**Maximum zone-centre phonon frequency without LO shift, minimum optical phonon frequency and formation energy of crystals of space group F-43m**

The table below lists the maximum zone-centre phonon frequency without LO shift, minimum optical phonon frequency and formation energy of 7 crystals of space group F-43m, all calculated with PET-MAD-S 1.6 in UPET 0.3.1.

| crystal | max. phonon at Γ, no LO shift (cm⁻¹) | min. optical phonon at Γ (cm⁻¹) | formation energy (eV/atom) |
|---|---|---|---|
| Cu2AuSn | 145.84 | 77.6 | 0.11 |
| GaW4Se8 | 305.47 | 79.9 | −0.54 |
| AgAu2Pt | 144.23 | 83.1 | 0.06 |
| LuYAuOs | 170.70 | 88.4 | −0.57 |
| LiMgAuSn | 309.22 | 104.6 | −0.43 |
| CuAgPdGe | 167.02 | 109.4 | −0.01 |
| CaLiGa2 | 292.37 | 121.2 | −0.32 |

The formation energy and the maximum zone-centre phonon frequency without LO shift mostly move in opposite directions here, with a higher formation energy usually meaning a lower maximum zone-centre phonon frequency without LO shift. The tendency does not hold for LiMgAuSn and LuYAuOs. Although LiMgAuSn has a higher formation energy (−0.43 eV/atom against −0.57 eV/atom), its maximum zone-centre phonon frequency without LO shift (309.22 cm⁻¹) is higher than that of LuYAuOs (170.70 cm⁻¹).

Keep in mind that calculations like these don't tell us whether all of these crystals can actually be made. Some of them exist only on paper.